Project table of films with (110) faces with ionisation energy, band gap and electron affinity

We ran LDA calculations in PySCF on 14 films with (110) faces and collected their ionisation energy, band gap and electron affinity in the table below. Before these calculations, all structures had been relaxed with PBEsol.

```
crystal,crystal structure,film,ionisation energy (eV),band gap (eV),electron affinity (eV)
Pb2TeS(110),P4/mmm,12.6 Å,4.623,0.479,4.1
Hg2SeS(110),–,"9 Å, S at the surface",5.636,0.565,5.1
AgGaS2(110),I-42d,4.0 Å,6.410,2.415,4.0
In3As2P(110),C222_1,17.1 Å,4.956,0.759,4.2
CdSe(110),zinc blende,10.8 Å,5.751,1.141,4.6
CsCl(110),CsCl type,8.6 Å,5.480,4.227,1.3
HgSe(110),–,"9 Å, Se at the surface",5.378,0.551,4.8
PbTe(110),rock salt,11.4 Å,4.729,0.184,4.5
GaP(110),zinc blende,3.8 Å,5.725,1.731,4.0
InAs(110),zinc blende,6.4 Å,5.013,0.356,4.7
CsI(110),rock salt,13.5 Å,5.307,3.287,2.0
Cd2SeS(110),–,"8 Å, S at the surface",5.479,0.270,5.2
Hg2TeSe(110),–,"9 Å, Te at the surface",4.910,0.486,4.4
SnSe(110),rock salt,8.4 Å,4.783,0.616,4.2
```

The band gap ranges from 0.184 eV for PbTe(110) up to 4.227 eV for CsCl(110). Where the electron affinity is larger, the band gap is usually smaller. Take CdSe(110) (electron affinity 4.6 eV, band gap 1.141 eV) and Pb2TeS(110) (electron affinity 4.1 eV, band gap 0.479 eV). The first has the larger electron affinity, but its band gap is larger, which goes against the trend. Hg2SeS(110) and PbTe(110) are another exception: Hg2SeS(110) has the larger electron affinity (5.1 eV against 4.5 eV), yet its band gap is larger (0.565 eV against 0.184 eV).